## Minimum optical phonon frequency and mean nearest-neighbour distance calculated for crystals that contain oxygen

The following table contains calculated values of minimum optical phonon frequency and mean nearest-neighbour distance for 10 crystals that contain oxygen. The calculations were carried out in the unnamed plane-wave code with r2SCAN.

```json
[
  {"crystal": "SrZrO3", "structure": "cubic perovskite", "min. optical phonon at Γ (cm⁻¹)": -63, "mean nearest-neighbour distance (Å)": 2.2455},
  {"crystal": "Ir3WO8", "structure": "Immm", "min. optical phonon at Γ (cm⁻¹)": 130, "mean nearest-neighbour distance (Å)": 1.9610},
  {"crystal": "LaYO3", "structure": "P-6m2", "min. optical phonon at Γ (cm⁻¹)": 95, "mean nearest-neighbour distance (Å)": 2.3381},
  {"crystal": "GeO2", "structure": "Pbcn", "min. optical phonon at Γ (cm⁻¹)": 199, "mean nearest-neighbour distance (Å)": 1.8663},
  {"crystal": "Si3GeO8", "structure": "C2", "min. optical phonon at Γ (cm⁻¹)": 61, "mean nearest-neighbour distance (Å)": 1.6251},
  {"crystal": "SnPb3O", "structure": "Pm-3m", "min. optical phonon at Γ (cm⁻¹)": -61, "mean nearest-neighbour distance (Å)": 2.7323},
  {"crystal": "LuYIn2O6", "structure": "Imm2", "min. optical phonon at Γ (cm⁻¹)": -124, "mean nearest-neighbour distance (Å)": 2.1274},
  {"crystal": "Ca2ZnWO6", "structure": "I4/m", "min. optical phonon at Γ (cm⁻¹)": -139, "mean nearest-neighbour distance (Å)": 2.0247},
  {"crystal": "MgZn2WO6", "structure": "I4/m", "min. optical phonon at Γ (cm⁻¹)": -281, "mean nearest-neighbour distance (Å)": 1.9554},
  {"crystal": "KAl4IO6", "structure": "P6/mmm", "min. optical phonon at Γ (cm⁻¹)": -82, "mean nearest-neighbour distance (Å)": 1.9991}
]
```

Of all crystals in the table, GeO2 has the highest minimum optical phonon frequency, 199 cm⁻¹, while MgZn2WO6 has the lowest minimum optical phonon frequency, -281 cm⁻¹. In this table, minimum optical phonon frequency and mean nearest-neighbour distance are not related in any clear way. A negative entry in this phonon table should be read as an imaginary frequency. When an imaginary frequency is found, the structure is taken to be unstable in this form.